This table holds the effective hole mass and effective electron mass of 16 crystals of three elements. All values were computed in GPAW at the r2SCAN level.

```
crystal         structure  hole mass (mₑ)  electron mass (mₑ)
K3BiCl6             Fm-3m             1.6               0.713
TlCuO              P4_322             1.9               0.391
Ca2AuN            Heusler             0.3               0.175
CaSnN2               R-3m             0.8               0.276
CdPbTe2              P3m1             0.5               0.329
Si5SnC6                R3             0.6               0.380
MgB2H8             P4_2nm             2.0               0.601
Al4As3P              Pmm2             0.3               0.304
Li6SbAs            P4/mmm             0.3               0.342
CsSrCl3  cubic perovskite             2.2               0.422
Na3BSe3              C2/c             1.5               1.468
WPbO4               P2_13             4.2               3.014
ZnBe2F6              C222             3.9               0.762
V2WO8                Cmm2             1.9               0.834
WSnO5              Pmn2_1             2.6               0.729
CsCu2I3              Cmcm             1.6               0.285
```

As a tendency, the crystals with the larger effective hole masses are also those with the larger effective electron masses, with some exceptions. Compare CsSrCl3 and Na3BSe3: the effective hole mass is 2.2 mₑ for CsSrCl3 and 1.5 mₑ for Na3BSe3, while the effective electron mass is 0.422 mₑ and 1.468 mₑ. So here the larger effective hole mass goes with the smaller effective electron mass.